Below are maximum atomic spin moment and maximum gap near the Fermi level of 10 point defects in crystals that contain sulfur. The values come from LDA calculations run in CP2K. Structures were relaxed beforehand with r2SCAN+D3(BJ).

| crystal | crystal structure | defect | max. spin moment of an atom (μB) | max. gap near the Fermi level (eV) |
|---|---|---|---|---|
| ZrSeS | P3m1 | S vacancy, cell of 26 atoms | 0.000 | 0.85 |
| Al4Se3S | P3m1 | Cd-doped, cell of 32 atoms | 0.167 | 0.81 |
| GaS | R-3m | Ge-doped, cell of 28 atoms | 0.182 | 0.71 |
| GeS2 | Ibam | Bi-doped, cell of 36 atoms | 0.221 | 1.21 |
| SiS2 | Ibam | Sb-doped, cell of 36 atoms | 0.298 | 1.80 |
| Sb2S3 | Pnma | Ge-doped, cell of 40 atoms | 0.336 | 0.65 |
| Cu2SO4 | Fddd | S-on-Cu antisite, cell of 28 atoms | 0.339 | 1.06 |
| Sn2SeS3 | Cm | 8.33% As | 0.407 | 0.40 |
| As2S3 | P2_1/c | Sb-doped, cell of 40 atoms | 0.678 | 0.89 |
| BiSI | Pnma | Te-doped, cell of 24 atoms | 0.749 | 0.96 |

No clear link between maximum atomic spin moment and maximum gap near the Fermi level appears in these data.